**Calculated band gap and volume per atom across crystals that contain strontium**

We run Quantum ESPRESSO with WC on 17 crystals that contain strontium and report their calculated band gap and volume per atom in the table.

```
crystal	band gap (eV)	volume per atom (Å³)
SrTiO3 (I4/mcm)	1.976	11.8
SrTiO3 (cubic perovskite)	1.853	11.8
Sr2ZrTiO6 (Fm-3m)	2.487	12.9
SrNbO3 (cubic perovskite)	0.000	13.0
BaSrZrTiO6 (F-43m)	2.455	13.2
SrSnO3 (cubic perovskite)	1.258	13.4
Sr2SnPbO6 (I4/m)	0.913	14.0
BaSrZr2O6 (P4/mmm)	3.219	14.4
SrH2 (fluorite)	0.522	16.0
SrO (rock salt)	3.196	16.8
SrHfSb2Se2 (P4mm)	0.000	25.0
SrGa2 (P6/mmm)	0.000	25.1
Sr4Se3O (Pm-3m)	1.813	27.2
SrHfSb2Te2 (P4mm)	0.000	27.6
BaSrIN (R3m)	1.484	28.3
SrSe (rock salt)	2.030	29.8
SrTe (rock salt)	1.570	35.9
```

Compare SrNbO3 and BaSrZrTiO6: the volume per atom is almost equal (13.0 Å³, 13.2 Å³), whereas the band gap differs clearly (0.000 eV, 2.455 eV). The band gap does not follow the volume per atom in any clear way here. Splitting the table, we find a mean band gap of 2.720 eV for the 3 crystals that contain zirconium and of 1.187 eV for all others.